Results for crystals that contain germanium: volume per atom and band gap

The table lists the volume per atom and band gap of 7 crystals that contain germanium, calculated with WC in SIESTA 5.4.2. Unlike the other columns, the mean atomic mass is determined by the composition alone and does not come from the calculations.

| crystal | volume per atom (Å³) | band gap (eV) | mean atomic mass (u) |
|---|---|---|---|
| Pt2Ru2Si3Ge (Pm) | 14.5 | 0.000 | 94 |
| Ni3PtGe4 (Pmc2_1) | 14.1 | 0.000 | 83 |
| Ni4Pd3SiGe4 (I4mm) | 13.7 | 0.000 | 73 |
| GeS2 (P3_121) | 22.7 | 1.417 | 46 |
| HfTiGe2O8 (I-4m2) | 11.1 | 2.869 | 42 |
| NaLaGe2O6 (I-42m) | 10.9 | 1.033 | 40 |
| SiGe2SnO8 (Imm2) | 9.9 | 1.180 | 35 |

Crystals with a higher mean atomic mass tend to have a smaller band gap. An exception to this tendency is GeS2: its mean atomic mass is higher than that of NaLaGe2O6 (46 u against 40 u), yet its band gap is larger (1.417 eV against 1.033 eV). An additional exception is observed when HfTiGe2O8 is compared with SiGe2SnO8. The mean atomic mass of HfTiGe2O8 is higher (42 u against 35 u), whereas its band gap (2.869 eV) is larger than that of SiGe2SnO8 (1.180 eV). A mean band gap of 1.694 eV is obtained for the 3 crystals that contain oxygen, compared with 0.354 eV for the others.